Below are the calculated mean nearest-neighbour distance and minimum optical phonon frequency of 12 crystals that contain zirconium. The calculations used LDA as implemented in VASP.

| crystal | structure | mean nearest-neighbour distance (Å) | min. optical phonon at Γ (cm⁻¹) |
|---|---|---|---|
| Mg2ZrSnO6 | P4/mmm | 2.1572 | −309.5 |
| ZrHfO4 | Pmmn | 2.0631 | 53.1 |
| Zr2SN2 | P6_3/mmc | 2.2439 | 76.7 |
| Zr3Ti3Hg2 | R32 | 2.7106 | 86.6 |
| ZrHf2TiO8 | P-42m | 1.9768 | 109.9 |
| ZrSiN2O | Cc | 1.7227 | 117.4 |
| ZrSiO4 | Cmmm | 1.8410 | 128.5 |
| ZrTe | NiAs type | 2.8826 | 131.3 |
| ZrSi3O8 | P2/m | 1.8059 | 148.8 |
| ZrS2 | CdI2 type | 2.5361 | 164.0 |
| ZrHfN2 | P4/mmm | 2.2476 | 180.7 |
| ZrTiCN | P4/mmm | 2.1903 | 243.1 |

Sorting the crystals by minimum optical phonon frequency does not bring any clear order into their mean nearest-neighbour distances. Of all the entries, ZrTe reaches the largest mean nearest-neighbour distance and ZrSiN2O the smallest, with 2.8826 Å and 1.7227 Å respectively.

When reading the phonon table, a negative frequency should be taken as an imaginary one. Its presence means that the structure is not stable in this form.